### Crystals that contain chlorine, volume per atom and density

Calculated volume per atom and density for 13 crystals that contain chlorine (PET-MAD-S 1.6+D3(BJ), UPET 0.3.1). Mean atomic mass comes straight from the formula, not from the calculations.

| crystal | volume per atom (Å³) | density (g/cm³) | mean atomic mass (u) |
|---|---|---|---|
| MgZnCl4 (P-4m2) | 24.589 | 2.605 | 39 |
| ZrSnN2Cl2 (Pmm2) | 19.400 | 4.406 | 51 |
| ZnCl2 (R-3m) | 21.051 | 3.583 | 45 |
| H2C9S2N2Cl2 (P-1) | 13.552 | 1.969 | 16 |
| NaLi2Sc3N3Cl3 (Cm) | 14.458 | 3.064 | 27 |
| ZrHfN2Cl2 (R3m) | 17.174 | 5.941 | 61 |
| BiCl (C2/m) | 31.760 | 6.390 | 122 |
| Cs2Pb2BrCl5 (I4/mmm) | 36.767 | 4.233 | 94 |
| MgCl2 (fluorite) | 20.722 | 2.543 | 32 |
| CuBiCl4 (C2/m) | 24.890 | 4.607 | 69 |
| Cs2PbCl6 (Fm-3m) | 31.300 | 4.042 | 76 |
| CdPtCl6 (R-3m) | 29.897 | 3.612 | 65 |
| ScTaCl8 (P2) | 26.105 | 3.241 | 51 |

BiCl has the highest density, at 6.390 g/cm³. H2C9S2N2Cl2 has the lowest, at 1.969 g/cm³. In crystals whose density is higher, the mean atomic mass is mostly higher. Against the trend, ZrHfN2Cl2 has a mean atomic mass of 61 u, lower than the 94 u of Cs2Pb2BrCl5, even though its density of 5.941 g/cm³ is higher than the 4.233 g/cm³ of Cs2Pb2BrCl5. Volume per atom: 36.767 Å³ for Cs2Pb2BrCl5, 17.174 Å³ for ZrHfN2Cl2. The extra room taken by each atom in Cs2Pb2BrCl5 outweighs their greater mass, which makes it the less dense crystal. The same happens with ZrSnN2Cl2 against CdPtCl6. ZrSnN2Cl2 shows the higher density, 4.406 g/cm³ to 3.612 g/cm³, while its mean atomic mass of 51 u is lower than the 65 u of CdPtCl6. CdPtCl6 is the less dense of the two even though its atoms are heavier. The reason is that they take up more room: 29.897 Å³ per atom against 19.400 Å³ for ZrSnN2Cl2.